## Comparing density and band gap among crystals that contain oxygen

The table summarizes PBE+D4 results from VASP for the density and band gap of 7 crystals that contain oxygen. The mean atomic mass is included for reference. It follows from the formula and is not an outcome of the calculations.

| crystal | structure | density (g/cm³) | band gap (eV) | mean atomic mass (u) |
|---|---|---|---|---|
| SiO2 | I4/mmm | 1.87 | 5.4 | 20.03 |
| Al2O3 | P-6m2 | 3.27 | 4.5 | 20.39 |
| MgO | zinc blende | 2.79 | 3.6 | 20.15 |
| SnO | rock salt | 6.85 | 1.1 | 67.35 |
| SnO | P4/nmm | 6.50 | 0.2 | 67.35 |
| GdO | zinc blende | 7.48 | 0.0 | 86.62 |
| CdO | rock salt | 8.01 | 0.0 | 64.20 |

The density and the band gap tend to run counter to each other, with a higher density generally accompanied by a smaller band gap. Not every crystal follows this pattern. Compare Al2O3 and MgO, whose density values are 3.27 g/cm³ and 2.79 g/cm³, respectively. Although the density of Al2O3 is higher, its band gap (4.5 eV) is larger than that of MgO (3.6 eV).